The work function and density of states near the Fermi level below were calculated for 7 films with (110) faces with rev-vdW-DF2, using VASP 6.6.1. Structures were relaxed beforehand with PBE.

| crystal | crystal structure | film | work function (eV) | DOS within 0.2 eV of the Fermi level (states/eV per atom) |
|---|---|---|---|---|
| Ti2CN(110) | P4/mmm | 12.9 Å | 3.8 | 0.323 |
| FeCo(110) | – | 8 Å, Fe at the surface | 5.1 | 0.734 |
| HfCoSi(110) | half-Heusler | 10.2 Å | 4.2 | 0.899 |
| FeCo2Pt(110) | – | 8 Å, Pt at the surface | 5.5 | 1.088 |
| BaHfZn2(110) | P4/mmm | 9.9 Å | 2.8 | 0.842 |
| AuPd(110) | CsCl type | 13.7 Å | 5.6 | 0.754 |
| CuSnAs2(110) | I-42d | 8.2 Å | 4.9 | 0.463 |

No clear link between density of states near the Fermi level and work function appears here. The 3 crystals that contain cobalt have a mean density of states near the Fermi level of 0.907 states/eV per atom. The others average 0.596 states/eV per atom. The density of states near the Fermi level is highest for FeCo2Pt(110), at 1.088 states/eV per atom, and lowest for Ti2CN(110), at 0.323 states/eV per atom.